**Calculated maximum atomic spin moments for crystals that contain nickel**

Below are maximum atomic spin moments for 9 crystals that contain nickel. They come from calculations with PBE, carried out in GPAW. Structural relaxation was done beforehand with PBEsol. The mean atomic mass is not a calculated result. It follows directly from the formula.

<table>
<tr><th>crystal</th><th>structure</th><th>max. spin moment of an atom (μB)</th><th>mean atomic mass (u)</th></tr>
<tr><td>Co2Ni2Rh</td><td>Immm</td><td>1.75</td><td>68</td></tr>
<tr><td>FeCo3Ni3Pt</td><td>C2/m</td><td>2.81</td><td>75</td></tr>
<tr><td>NiAsO3</td><td>R-3c</td><td>1.31</td><td>36</td></tr>
<tr><td>Co2Ni2SiGe</td><td>P3m1</td><td>0.00</td><td>56</td></tr>
<tr><td>ZrCoNiSi2</td><td>I-4m2</td><td>0.38</td><td>53</td></tr>
<tr><td>CoNiB</td><td>Fmmm</td><td>0.65</td><td>43</td></tr>
<tr><td>FeNi2Pt</td><td>Pmm2</td><td>3.01</td><td>92</td></tr>
<tr><td>NbCoNiSi2</td><td>I-4m2</td><td>0.14</td><td>53</td></tr>
<tr><td>MnInNiAu</td><td>F-43m</td><td>3.61</td><td>106</td></tr>
</table>

The largest maximum atomic spin moment in the table belongs to MnInNiAu (3.61 μB), the smallest to Co2Ni2SiGe (0.00 μB). There is a tendency for maximum atomic spin moment and mean atomic mass to go up together, with some exceptions. For NiAsO3 and Co2Ni2SiGe the order is different: NiAsO3 has the larger maximum atomic spin moment (1.31 μB versus 0.00 μB), while its mean atomic mass (36 u) is lower than that of Co2Ni2SiGe (56 u). Averaged over the 3 crystals that contain silicon, the maximum atomic spin moment is 0.17 μB. For the rest it is 2.19 μB.